Calculations with PBEsol in VASP give the elastic constant C11, Young's modulus and mean nearest-neighbour distance of the 13 crystals that contain carbon listed below. Unlike the other columns, the mean atomic mass comes from the chemical formula, not from the calculations.

```
crystal   structure  C11 (GPa)  mean atomic mass (u)  Young's modulus (GPa)  mean nearest-neighbour distance (Å)
TaVC2        P4/mmm     632.62                  64.0                    557                                 2.15
TaV3C4        Pm-3m     719.30                  47.7                    555                                 2.11
Hf3NbC4       Pm-3m     583.61                  84.6                    495                                 2.28
Hf2TiC2N       P3m1     521.84                  73.8                    474                                 2.22
Hf3VC4        Pm-3m     557.06                  79.3                    460                                 2.25
ZrHf2CN2       I4mm     515.78                  81.4                    460                                 2.26
Si3GeC4        P3m1     473.03                  25.6                    415                                 1.90
ZrC       rock salt     499.54                  51.6                    415                                 2.34
Hf4CN2       I4/mmm     445.37                 107.7                    325                                 2.22
AlGaCO         P3m1     287.71                  31.2                    153                                 1.91
Ge2C       I4_1/amd     150.42                  52.4                    136                                 2.04
MgSc3C        Pm-3m     134.53                  34.2                    125                                 2.48
CaSe3C         R-3c      57.31                  57.8                     26                                 2.07
```

Crystals with a higher Young's modulus mostly have a higher elastic constant C11 as well. Compare TaVC2 with TaV3C4: a higher Young's modulus for TaVC2 (557 GPa against 555 GPa) comes with a lower elastic constant C11 (632.62 GPa against 719.30 GPa). Of all entries, TaVC2 shows the highest Young's modulus and CaSe3C the lowest Young's modulus. Averaged over the 3 crystals that contain vanadium, the Young's modulus is 524 GPa. For the remaining crystals it is 302 GPa.

Whether every crystal here can actually be made is not answered by these calculations. Some are known only on paper.